Take 15 films that contain zirconium. Their work function and density of states near the Fermi level, as listed below, were obtained from LDA calculations in VASP. Before these calculations, the crystal structures had been relaxed. The method for that was PBEsol.

```
crystal          crystal structure                     film  work function (eV)  DOS within 0.2 eV of the Fermi level (states/eV per atom)
Zr3Al(111)              Cu3Au type                    5.0 Å                 4.2                                                       1.97
Zr3Ga2(100)                 P4/mbm                   10.9 Å                 3.9                                                       1.29
Th3ZrNi4(100)                    –  14 Å, Zr at the surface                 3.4                                                       1.05
ZrCo2Si2(100)               I4/mmm                    5.6 Å                 4.7                                                       1.03
ZrTiZn(001)                      –  11 Å, Zr at the surface                 4.4                                                       0.98
Zr2Si(101)                  I4/mcm                   10.3 Å                 3.6                                                       0.81
ZrRuP(010)                    Pnma                    7.7 Å                 4.4                                                       0.72
ZrCuSi2(100)                P4/nmm                    5.5 Å                 4.5                                                       0.55
ZrTiSi2Ge2(110)               F222                    4.3 Å                 4.5                                                       0.54
ZrTiMo2C4(010)                C2/m                    4.6 Å                 4.3                                                       0.43
ZrHfN2(110)                 P4/mmm                    9.0 Å                 2.5                                                       0.41
ZrN(10-10)                       –   8 Å, Zr at the surface                 3.6                                                       0.39
ZrP2(010)                     Pnma                    7.0 Å                 4.7                                                       0.31
ZrC(110)                 rock salt                    6.6 Å                 3.4                                                       0.27
ZrCu2P2(0001)                P-3m1                   12.2 Å                 4.9                                                       0.19
```

Now compare the work function with the density of states near the Fermi level. In this table there is no clear relation between them.